**Calculated density, formation energy and volume per atom of crystals that contain silicon**

The table lists the density, formation energy and volume per atom of 9 crystals that contain silicon. We calculate all values with r2SCAN in VASP 6.6.1.

```
crystal     structure  density (g/cm³)  formation energy (eV/atom)  volume per atom (Å³)
Si3GeO8          P3m1             2.21                     -2.6799                 17.80
TiSi2O6            C2             2.58                     -3.1037                 14.33
Si4GeSnO12         C2             3.39                     -2.5676                 13.47
ZnCu2SiTe4       Aem2             5.66                     -0.1724                 26.81
NbV3SiC3         Immm             5.83                     -0.0781                 11.04
SiPb2C          P-4m2             7.80                      1.0346                 24.18
Ta2WMoSi8        Cmm2             8.59                     -0.3684                 13.96
NiPt2RuSi4         Pm             9.85                     -0.6535                 13.96
Ta5SiB2        I4/mcm            14.17                     -0.7240                 13.98
```

No systematic connection between volume per atom and density appears in these data. We obtain the density by dividing the mean atomic mass (in u) by the volume per atom (in Å³) and multiplying the result by 1.6605 to convert to g/cm³.